The table lists the shear modulus, maximum atomic spin moment and elastic constant C44 of 6 crystals of four elements, calculated with PBEsol in the unnamed plane-wave code.

\begin{tabular}{lrrrr}
\hline
crystal & structure & shear modulus (GPa) & max. spin moment of an atom (μB) & C44 (GPa) \\
\hline
MnCoRuSi & F-43m & 109 & 2.8 & 137.0 \\
ZrHfV2N4 & P4/mmm & 160 & 0.7 & 123.3 \\
La2TiInO6 & R-3 & 50 & 0.6 & 46.0 \\
Ti4Al3CoCu8 & P4/mmm & 57 & 1.3 & 106.3 \\
LaCrSbO & P4/nmm & 42 & 2.4 & 46.9 \\
Hf2TiVN4 & I4/mmm & 169 & 1.0 & 130.6 \\
\hline
\end{tabular}

The highest shear modulus in the table belongs to Hf2TiVN4 (169 GPa), the lowest shear modulus to LaCrSbO (42 GPa). Shear modulus and elastic constant C44 are positively correlated in this set: crystals whose shear modulus is higher mostly have a higher elastic constant C44. This does not apply to every pair. ZrHfV2N4 has a higher shear modulus than MnCoRuSi (160 GPa and 109 GPa) and nevertheless a lower elastic constant C44 (123.3 GPa and 137.0 GPa).